Bulk modulus and elastic constant C13 of crystals of space group R3m that contain phosphorus

Calculations with PET-OMAD-S in UPET give the bulk modulus and elastic constant C13 of the 11 crystals of space group R3m that contain phosphorus listed here.

| crystal | bulk modulus (GPa) | C13 (GPa) |
|---|---|---|
| In5Sb4P | 44.08 | 27.1 |
| Ga5Sb4P | 52.16 | 28.1 |
| Al5Sb4P | 54.87 | 30.9 |
| In8SbAs4P3 | 55.34 | 31.8 |
| ZnInPS | 66.38 | 38.5 |
| Ga3In2P5 | 71.31 | 39.0 |
| AlGa2In2P5 | 72.48 | 40.1 |
| AlInP2 | 73.25 | 42.8 |
| Ga5As2PN2 | 91.15 | 53.9 |
| Al5B2P7 | 94.59 | 55.3 |
| NbVPC | 212.00 | 173.6 |

Sorted by bulk modulus, the crystals stand in exactly the same order as when sorted by elastic constant C13. The series Al5Sb4P 30.9 GPa, Ga5Sb4P 28.1 GPa, In5Sb4P 27.1 GPa differs only in one element, taken from successive rows of the same group. The elastic constant C13 falls with each step.